## Calculated lattice parameter a and net spin moment per atom of crystals of space group Fm-3m that contain boron

Calculated lattice parameter a and net spin moment per atom are given below for 10 crystals of space group Fm-3m that contain boron. All values were obtained with PBE using VASP 6.6.1.

| crystal | a (Å) | net moment per atom (μB) |
|---|---|---|
| Mn2Co21B6 | 10.41 | 0.946 |
| Mn21Pb2B6 | 10.76 | 0.793 |
| Co21Sn2B6 | 10.56 | 0.681 |
| Mn3Ir20B6 | 11.44 | 0.309 |
| Cr2Ni21B6 | 10.44 | 0.237 |
| Ni21Pb2B6 | 10.64 | 0.021 |
| Ni21Sn2B6 | 10.57 | 0.015 |
| Ni21Ge2B6 | 10.46 | 0.010 |
| Zr3Ni20B6 | 10.68 | 0.000 |
| Hf3Ni20B6 | 10.65 | 0.000 |

The largest lattice parameter a here belongs to Mn3Ir20B6 (11.44 Å), and the smallest to Mn2Co21B6 (10.41 Å). The net spin moment per atom shows no obvious dependence on the lattice parameter a across the table. Going down the group for one element, as in Ni21Ge2B6 10.46 Å, Ni21Sn2B6 10.57 Å, Ni21Pb2B6 10.64 Å, the lattice parameter a grows with each step.